Electron affinity, band gap, ionisation energy and mean nearest-neighbour distance of films that contain bromine

For 8 films that contain bromine, the electron affinity, band gap, ionisation energy and mean nearest-neighbour distance were calculated with PBE, using the unnamed code. The results are given in the following table.

```json
[
  {"crystal": "CsAuBr3(100)", "crystal structure": "I4/mmm", "film": "4.0 Å", "electron affinity (eV)": 5.123, "band gap (eV)": 0.433, "ionisation energy (eV)": 5.6, "mean nearest-neighbour distance (Å)": 2.7183},
  {"crystal": "CsKPtBr3Cl3(11-20)", "crystal structure": "R3m", "film": "7.5 Å", "electron affinity (eV)": 4.702, "band gap (eV)": 1.904, "ionisation energy (eV)": 6.6, "mean nearest-neighbour distance (Å)": 2.6383},
  {"crystal": "BiSb2I2Br(100)", "crystal structure": "P2_1", "film": "8.7 Å", "electron affinity (eV)": 4.183, "band gap (eV)": 1.215, "ionisation energy (eV)": 5.4, "mean nearest-neighbour distance (Å)": 2.8440},
  {"crystal": "Ca3Sn2Br10(001)", "crystal structure": "–", "film": "11 Å, Sn at the surface", "electron affinity (eV)": 3.276, "band gap (eV)": 2.933, "ionisation energy (eV)": 6.2, "mean nearest-neighbour distance (Å)": 2.8418},
  {"crystal": "KBrO3(11-20)", "crystal structure": "R3m", "film": "12.1 Å", "electron affinity (eV)": 2.244, "band gap (eV)": 4.296, "ionisation energy (eV)": 6.5, "mean nearest-neighbour distance (Å)": 1.9062},
  {"crystal": "CaBr2(001)", "crystal structure": "rutile", "film": "6.6 Å", "electron affinity (eV)": 2.231, "band gap (eV)": 4.011, "ionisation energy (eV)": 6.2, "mean nearest-neighbour distance (Å)": 2.8107},
  {"crystal": "Cs2BrCl(10-10)", "crystal structure": "R-3m", "film": "4.4 Å", "electron affinity (eV)": 1.819, "band gap (eV)": 3.336, "ionisation energy (eV)": 5.2, "mean nearest-neighbour distance (Å)": 3.2891},
  {"crystal": "Cs4PBr(11-20)", "crystal structure": "R-3m", "film": "6.2 Å", "electron affinity (eV)": 1.645, "band gap (eV)": 0.151, "ionisation energy (eV)": 1.8, "mean nearest-neighbour distance (Å)": 3.4150}
]
```

The largest mean nearest-neighbour distance in the table was found for Cs4PBr(11-20) (3.4150 Å), the smallest for KBrO3(11-20) (1.9062 Å). A tendency was apparent for the mean nearest-neighbour distance to be smaller in crystals whose ionisation energy was higher. An exception to this tendency was Ca3Sn2Br10(001): its ionisation energy was higher than that of CsAuBr3(100) (6.2 eV against 5.6 eV), yet its mean nearest-neighbour distance was larger (2.8418 Å against 2.7183 Å). For CsKPtBr3Cl3(11-20) and KBrO3(11-20), the ionisation energy nearly coincided (6.6 eV against 6.5 eV), but the mean nearest-neighbour distance did not (2.6383 Å against 1.9062 Å).